Given below: longitudinal speed of sound, volume per atom, band gap and Debye temperature of 20 crystals that contain sulfur. All values were calculated with PBE, using VASP 6.6.1.

```
crystal             longitudinal speed of sound (km/s)  volume per atom (Å³)  band gap (eV)  elastic Debye temperature (K)
FeTeS (P2_1/c)                                     5.4                 17.30           0.00                         406.89
NdS (rock salt)                                    4.4                 24.17           0.00                         286.55
SnS (rock salt)                                    4.3                 25.01           0.00                         279.62
Cd2HgTe2S (P3m1)                                   3.1                 32.89           0.00                         157.20
CdS (rock salt)                                    4.5                 20.80           0.25                         292.57
Cd3HgSe2S2 (Cm)                                    3.5                 28.15           0.30                         182.05
ZnCdHg2S4 (P-42m)                                  3.7                 24.89           0.35                         207.03
Cd4TeS3 (Pmm2)                                     3.8                 28.35           0.39                         198.38
Be2Hg2SeS3 (P3m1)                                  4.0                 21.03           0.45                         246.52
Zn2SO (P-4m2)                                      5.5                 15.93           0.55                         366.25
Cd4TeS3 (P-43m)                                    3.7                 28.43           0.66                         196.34
CdPb3S4 (R-3m)                                     3.5                 25.40           0.72                         201.39
CsS2O6 (R-3m)                                      6.6                 11.51           0.75                         531.76
NaSbSeS (R3m)                                      4.1                 24.83           0.83                         263.35
CaTiSO2 (P4/mmm)                                   8.0                 15.02           0.85                         620.50
Cu4SO (P-43m)                                      4.2                 16.44           1.14                         124.04
Ba2SeS3 (P1)                                       3.6                 30.96           1.16                         192.79
Mg4TeSe2S (P3m1)                                   4.5                 27.59           1.58                         243.57
K2S (antifluorite)                                 4.2                 34.70           2.32                         237.91
Ca4Al6SO12 (I-43m)                                 7.3                 16.36           3.73                         471.07
```

The Debye temperature tends to be higher where the longitudinal speed of sound is higher. Cu4SO and CdPb3S4 go against this. Cu4SO has the higher longitudinal speed of sound (4.2 km/s against 3.5 km/s), yet its Debye temperature is lower: 124.04 K against 201.39 K.